**The basal-plane product of resistivity and mean free path and density of states near the Fermi level of crystals that contain indium**

The following table gives calculated values for 9 crystals that contain indium: the basal-plane product of resistivity and mean free path and density of states near the Fermi level, obtained with PBEsol in the unnamed plane-wave code.

```
crystal,structure,basal-plane product of resistivity and mean free path (×10⁻¹⁶ Ω m²),DOS within 0.2 eV of the Fermi level (states/eV per atom)
InCu2Au,P4/mmm,8.321,0.271
InAg,P-3m1,7.945,0.339
InCuPd2,I4/mmm,14.167,0.247
In4AgAu,P4/mmm,10.833,0.372
InCu,P4/nmm,6.896,0.380
BaIn4,I4/mmm,27.806,0.260
NaIn2,P6_3/mmc,22.679,0.324
Ga2InAsN2,P3m1,41.185,0.119
In2Rh,P4/mmm,8.822,0.486
```

On the whole, the density of states near the Fermi level and the basal-plane product of resistivity and mean free path move in opposite directions: where the density of states near the Fermi level is higher, the basal-plane product of resistivity and mean free path is mostly smaller. Compare In4AgAu with InCu2Au: the density of states near the Fermi level is higher for In4AgAu (0.372 states/eV per atom) than for InCu2Au (0.271 states/eV per atom), while the basal-plane product of resistivity and mean free path of In4AgAu (10.833 ×10⁻¹⁶ Ω m²) is larger than that of InCu2Au (8.321 ×10⁻¹⁶ Ω m²). This is an exception to the tendency. The comparison of In2Rh with InAg shows the same kind of departure. Although In2Rh has a higher density of states near the Fermi level than InAg (0.486 states/eV per atom versus 0.339 states/eV per atom), its basal-plane product of resistivity and mean free path is larger, 8.822 ×10⁻¹⁶ Ω m² as opposed to 7.945 ×10⁻¹⁶ Ω m². The highest density of states near the Fermi level belongs to In2Rh, at 0.486 states/eV per atom. The lowest density of states near the Fermi level belongs to Ga2InAsN2, at 0.119 states/eV per atom.